We calculated the surface energy and band gap for 13 films with (11-20) faces that contain antimony and collected the results in the table below. The method was LDA, and the program was VASP.

| crystal | crystal structure | film | surface energy (J/m²) | band gap (eV) |
|---|---|---|---|---|
| NiSnSb2(11-20) | R3m | 8.3 Å | 0.22 | 0.00 |
| SnPbSb2(11-20) | P-6m2 | 5.1 Å | 0.39 | 0.00 |
| Al2InBSb4(11-20) | R3m | 6.3 Å | 0.44 | 0.00 |
| In2SbP(11-20) | P3m1 | 4.3 Å | 0.45 | 1.48 |
| GaInSb2(11-20) | P3m1 | 4.4 Å | 0.46 | 1.19 |
| InSb(11-20) | wurtzite | 9.1 Å | 0.46 | 0.98 |
| SbAs(11-20) | R3m | 8.1 Å | 0.55 | 0.00 |
| Ga2InSbAs2(11-20) | P3m1 | 8.4 Å | 0.63 | 0.75 |
| Ga3SbP2(11-20) | P3m1 | 7.9 Å | 0.70 | 0.76 |
| PdSb(11-20) | NiAs type | 4.1 Å | 0.84 | 0.00 |
| B3SbAsP(11-20) | P3m1 | 3.4 Å | 1.17 | 1.20 |
| InNi4Sb(11-20) | P-6m2 | 8.4 Å | 1.39 | 0.00 |
| ScNbCo2Sb2(11-20) | R3m | 6.3 Å | 2.07 | 0.00 |

The surface energy was highest for ScNbCo2Sb2(11-20) at 2.07 J/m² and lowest for NiSnSb2(11-20) at 0.22 J/m². Sorting the crystals by surface energy did not put the band gap in any clear order.